The table below lists the effective hole mass, band gap and effective electron mass of 8 crystals that contain arsenic, all calculated with r2SCAN in VASP.

| crystal | hole mass (mₑ) | band gap (eV) | electron mass (mₑ) |
|---|---|---|---|
| MgGeAsP (P-4) | 0.2 | 1.584 | 0.656 |
| KGeAsO (R3m) | 1.0 | 0.922 | 0.415 |
| GaB2As2P (P3m1) | 0.2 | 0.875 | 0.319 |
| Ga5SbAs2P2 (Imm2) | 0.2 | 0.843 | 0.084 |
| Ga3InAs4 (I-42m) | 0.1 | 0.612 | 0.037 |
| AlIn4As4P (Imm2) | 0.3 | 0.571 | 0.049 |
| Ga4In2Sb3AsP2 (P1) | 0.1 | 0.475 | 0.045 |
| Mg3Zn3As4 (P-42m) | 0.2 | 0.394 | 0.184 |

The band gap is largest for MgGeAsP (1.584 eV) and smallest for Mg3Zn3As4 (0.394 eV). On the whole, crystals with a larger band gap also tend to have a larger effective electron mass, although the trend is not without exceptions. Ga3InAs4 and Mg3Zn3As4 go against this tendency: with a band gap of 0.612 eV, Ga3InAs4 exceeds Mg3Zn3As4 (0.394 eV) in this respect, yet its effective electron mass, 0.037 mₑ, is smaller than that of Mg3Zn3As4, 0.184 mₑ. The 3 crystals that contain indium have a mean band gap of 0.553 eV, compared with 0.924 eV for the others.